# Table of minimum direct gap, surface energy and electron affinity for films with (010) faces

This table contains 7 films with (010) faces together with their minimum direct gap, surface energy and electron affinity, each calculated with PBEsol as implemented in GPAW.

| crystal | crystal structure | film | minimum direct gap (eV) | surface energy (J/m²) | electron affinity (eV) |
|---|---|---|---|---|---|
| Na3AlGeSe(010) | Ima2 | 20.6 Å | 0.65 | 0.3 | 2.2 |
| NaBiS2(010) | Fdd2 | 5.8 Å | 0.95 | 0.3 | 4.0 |
| Si2GeC(010) | Cm | 3.5 Å | 0.92 | 0.7 | 4.1 |
| TaVCdO6(010) | Cm | 7.4 Å | 2.41 | 0.8 | 4.4 |
| SiGeO4(010) | Cmmm | 12.2 Å | 2.39 | 1.1 | 5.4 |
| MgZn3O4(010) | Cm | 8.1 Å | 1.70 | 1.2 | 4.2 |
| TiSiO4(010) | Cmmm | 9.5 Å | 0.58 | 1.3 | 6.8 |

The electron affinity tends to increase with the surface energy: crystals whose surface energy is higher mostly have a larger electron affinity. Although the surface energy of MgZn3O4(010) (1.2 J/m²) is higher than that of TaVCdO6(010) (0.8 J/m²), the electron affinity of MgZn3O4(010) (4.2 eV) is smaller than that of TaVCdO6(010) (4.4 eV).